The following table gives the ionisation energy, minimum direct gap and surface energy of 11 films with (100) faces, as calculated in Quantum ESPRESSO with PBE.

```
crystal         crystal structure    film  ionisation energy (eV)  minimum direct gap (eV)  surface energy (J/m²)
SiO2(100)                P4_2/mnm   6.4 Å                    8.74                    4.593                  1.010
Al2O3(100)                   Pbcn  10.6 Å                    6.10                    3.959                  1.307
Si2CN4(100)                  Aea2  13.8 Å                    6.59                    3.776                  1.203
ZrO2(100)                P4_2/nmc   5.4 Å                    4.95                    2.649                  1.572
Ta2O5(100)                   Pmmn   9.7 Å                    6.14                    2.430                  0.722
Al2AsP(100)                 P-4m2   9.9 Å                    5.43                    1.175                  0.797
Ga6AsP5(100)                   C2  11.8 Å                    5.23                    1.127                  0.742
AgInTe2(100)              P-42_1m   3.7 Å                    5.00                    0.730                  0.186
Al2GaAs2P(100)              I-4m2   6.0 Å                    5.28                    0.661                  0.768
Na6PbO5(100)                 I4mm  11.7 Å                    3.65                    0.232                  0.757
Al5As2N3(100)               I-4m2   3.5 Å                    3.72                    0.221                  0.618
```

In most cases, a larger minimum direct gap goes together with a higher ionisation energy. One exception: ZrO2(100) has a larger minimum direct gap than Al2GaAs2P(100) (2.649 eV against 0.661 eV), while the ionisation energy of ZrO2(100) is lower (4.95 eV against 5.28 eV). Of the crystals in the table, SiO2(100) has the largest minimum direct gap, at 4.593 eV, and Al5As2N3(100) has the smallest, at 0.221 eV.